For this part of the report, 6 crystals that contain indium were calculated with rev-vdW-DF2 in VASP, and their mean nearest-neighbour distance, maximum zone-centre phonon frequency without LO shift and minimum optical phonon frequency are given in the table.

```
crystal  structure  mean nearest-neighbour distance (Å)  max. phonon at Γ, no LO shift (cm⁻¹)  min. optical phonon at Γ (cm⁻¹)
InAuPd2     P4/mmm                               2.8414                                   180                             95.8
InS           R-3m                               2.5444                                   285                             45.0
GaInSb2       P3m1                               2.7261                                   200                             30.3
In2TeSe      P-6m2                               2.7665                                   204                             21.5
InB2N3        R-3c                               1.5683                                  1127                            -30.6
InBN2        P-62m                               1.6363                                  1384                           -207.9
```

The largest mean nearest-neighbour distance in the table was found for InAuPd2, at 2.8414 Å, while the smallest mean nearest-neighbour distance was that of InB2N3, at 1.5683 Å. I found that a larger mean nearest-neighbour distance usually went together with a lower maximum zone-centre phonon frequency without LO shift. The trend was broken by In2TeSe and GaInSb2: although the mean nearest-neighbour distance of In2TeSe (2.7665 Å) was larger than that of GaInSb2 (2.7261 Å), its maximum zone-centre phonon frequency without LO shift (204 cm⁻¹) was higher than that of GaInSb2 (200 cm⁻¹). Some frequencies in the phonon table were listed as negative. These were imaginary frequencies, and they showed that the structure was not stable in the form we calculated.